This page gathers volume per atom, lattice parameter c, bulk modulus and density of states near the Fermi level for 15 crystals of the NiAs type. None of these numbers are measured. They come from PBEsol calculations run in VASP 6.6.1.

| crystal | volume per atom (Å³) | c (Å) | bulk modulus (GPa) | DOS within 0.2 eV of the Fermi level (states/eV per atom) |
|---|---|---|---|---|
| FeSi | 10.947 | 6.958 | 230 | 0.91 |
| VP | 12.884 | 6.254 | 186 | 0.61 |
| CrP | 11.877 | 5.949 | 217 | 0.61 |
| CoSi | 12.027 | 4.975 | 199 | 0.49 |
| PtBi | 22.630 | 5.483 | 123 | 0.46 |
| TiO | 9.351 | 5.719 | 250 | 0.40 |
| AgPt | 15.622 | 9.404 | 198 | 0.39 |
| WP | 14.257 | 6.434 | 258 | 0.37 |
| PtSn | 20.026 | 5.441 | 147 | 0.37 |
| AuSn | 22.545 | 5.539 | 90 | 0.32 |
| ZnCu | 12.417 | 8.291 | 131 | 0.30 |
| BP | 10.109 | 5.072 | 167 | 0.27 |
| HfC | 12.913 | 5.714 | 228 | 0.23 |
| SnTe | 31.526 | 7.804 | 43 | 0.20 |
| CdSe | 22.713 | 6.580 | 71 | 0.06 |

The largest volume per atom in the table belongs to SnTe (31.526 Å³). The smallest volume per atom belongs to TiO (9.351 Å³). If you compare pairs of crystals, the one with the larger volume per atom mostly has the lower bulk modulus. Not every pair follows this. For WP the volume per atom is 14.257 Å³ and the bulk modulus is 258 GPa. For BP they are 10.109 Å³ and 167 GPa. So the larger volume per atom here comes with the higher bulk modulus.